Below are density, band gap and lattice parameter a for 7 crystals of space group Pmmn. Every value comes from rev-vdW-DF2 calculations done in VASP.

| crystal | density (g/cm³) | band gap (eV) | a (Å) |
|---|---|---|---|
| CrSBr | 4.116 | 0.3 | 3.5221 |
| TiBrO | 4.434 | 0.0 | 3.3647 |
| CrBrO | 4.711 | 0.4 | 3.2863 |
| VWS4 | 5.747 | 0.0 | 3.1660 |
| WMoS4 | 6.302 | 0.9 | 3.1691 |
| WMoSe4 | 8.017 | 0.9 | 3.3032 |
| WMoTe4 | 8.602 | 0.8 | 3.5356 |

As a rule, though with exceptions, the density is higher in crystals whose band gap is larger. Not every pair follows the tendency. The band gap of CrSBr is larger than that of VWS4 (0.3 eV versus 0.0 eV), while its density of 4.116 g/cm³ is lower than the 5.747 g/cm³ of VWS4.